### A table of density and band gap for crystals of space group P-43m that contain sulfur

The table below lists the density and band gap of 17 crystals of space group P-43m that contain sulfur, all calculated with PBEsol in VASP. Expect the PBEsol band gaps to be on the small side compared with measured values.

```
crystal	density (g/cm³)	band gap (eV)
ZnCu3S4	4.570	0.0
Tl4MoS4	7.187	0.0
Hg4Se3S	7.911	0.0
MnCoS	6.091	0.0
Hg4TeS3	7.699	0.0
Pr3BePS4	4.636	0.0
Rb4RuS4	3.357	0.2
Cs4MoS4	3.881	0.2
Zr3TiS8	4.096	0.6
Zn4S3O	4.520	1.0
La3BePS4	4.335	1.5
MgCd3S4	4.201	1.6
TaCu3S4	5.165	1.9
Be3HgS4	4.424	2.3
K3Na5S4	1.855	2.3
K3Li5S4	1.717	2.7
Na3NbS4	1.494	2.9
```

On the whole, density and band gap pull in opposite directions here: where the density is higher, the band gap is usually smaller. Exceptions exist. For TaCu3S4, the density is 5.165 g/cm³ and the band gap 1.9 eV, for Rb4RuS4 they are 3.357 g/cm³ and 0.2 eV, so the density of TaCu3S4 is higher while its band gap is larger.

Be3HgS4 and Cs4MoS4 are another exception: Be3HgS4 has the higher density (4.424 g/cm³ against 3.881 g/cm³), yet its band gap is larger (2.3 eV against 0.2 eV). Of the crystals listed, 3 contain mercury. Their mean density is 6.678 g/cm³, while the others have a mean of 4.079 g/cm³.